**Crystals that contain oxygen: volume per atom and band gap**

I calculated the volume per atom and band gap for 14 crystals that contain oxygen with rVV10, using the unnamed code, and list the results below.

\begin{tabular}{lrrr}
\hline
crystal & structure & volume per atom (Å³) & band gap (eV) \\
\hline
CO2 & P4\_2/mnm & 13.958 & 6.2 \\
CaO & rock salt & 14.055 & 3.6 \\
SrO & rock salt & 17.495 & 3.2 \\
Sr2HfTiO6 & Amm2 & 13.523 & 2.7 \\
H2C10SO2F4 & P-1 & 11.535 & 2.6 \\
ZnWO4 & I4\_1/a & 11.675 & 2.0 \\
PbO & P6\_3mc & 21.778 & 1.5 \\
SiO2 & fluorite & 8.133 & 1.5 \\
ZnSnO2 & P2\_1/m & 16.061 & 1.3 \\
CoMoTeO6 & P2\_12\_12 & 13.306 & 0.7 \\
CrH2O2 & Cmc2\_1 & 9.312 & 0.3 \\
MnCrAl2Cl4O4 & Fmm2 & 15.682 & 0.3 \\
MnFeH4O4 & P2/m & 8.769 & 0.2 \\
MgCd3Cu2O6 & P4mm & 14.073 & 0.0 \\
\hline
\end{tabular}

Sorting by volume per atom does not bring the band gap into any clear order. PbO has the largest volume per atom in the table, at 21.778 Å³, and SiO2 the smallest, at 8.133 Å³. With volume per atom values of 13.958 Å³ and 14.073 Å³, CO2 and MgCd3Cu2O6 are almost equal in this respect, yet their band gap differs clearly: 6.2 eV against 0.0 eV. Mean volume per atom: 9.872 Å³ for the 3 crystals that contain hydrogen, 14.522 Å³ for the rest.